Crystals that contain nitrogen: band gaps

Using FLEUR MaX-R8.1 at the PBE level, the band gaps were obtained for 10 crystals that contain nitrogen. They are listed below. The mean atomic mass is fixed by the formula and is not an output of the calculations.

```
crystal	band gap (eV)	mean atomic mass (u)
YAl2InN4 (Cmmm)	0.780	39.21
Li3N (P6/mmm)	1.060	8.71
YScAl2N4 (Cmmm)	0.847	30.48
Ta3Nb4N7 (I4/mmm)	0.000	72.32
TiMo2N3 (P-6m2)	0.000	46.96
HfNb2CN2 (I4/mmm)	0.000	67.39
Sc2InBN4 (Cmmm)	0.000	33.95
ScAlN2 (R3m)	2.997	24.99
YScGaN3 (P3m1)	0.856	40.93
Zr4Mo2BN (P-3m1)	0.000	72.70
```

- Splitting the table, the 3 crystals that contain aluminium average 1.541 eV in band gap, while the others average 0.274 eV.
- The mean atomic mass tends to fall as the band gap rises.
- YScGaN3 and Sc2InBN4 go against this: YScGaN3 has the larger band gap (0.856 eV against 0.000 eV), yet its mean atomic mass is higher (40.93 u against 33.95 u).